### Density of states near the Fermi level and work function of films with (001) faces that contain palladium

Below are calculated values of density of states near the Fermi level and work function for 7 films with (001) faces that contain palladium. The calculations used r2SCAN+rVV10 in VASP. The crystal structures had been relaxed with PBEsol before these calculations.

| crystal | crystal structure | film | DOS within 0.2 eV of the Fermi level (states/eV per atom) | work function (eV) |
|---|---|---|---|---|
| PdSbSe(001) | P2_13 | 12.6 Å | 0.298 | 4.870 |
| GaPd2(001) | Pnma | 15.6 Å | 0.363 | 4.607 |
| Pd3B(001) | Pnma | 12.1 Å | 0.365 | 4.995 |
| PdSi(001) | Pmmn | 5.0 Å | 0.396 | 4.491 |
| NiPd2IrGe2(001) | P-4m2 | 6.4 Å | 0.599 | 4.783 |
| Fe3NiPd(001) | – | 13 Å, Pd at the surface | 0.609 | 4.537 |
| Pd2Pt4Mo3(001) | – | 12 Å, Pd at the surface | 0.888 | 5.203 |

The largest work function here is 5.203 eV, for Pd2Pt4Mo3(001). The smallest is 4.491 eV, for PdSi(001). These data show no clear trend of density of states near the Fermi level with work function.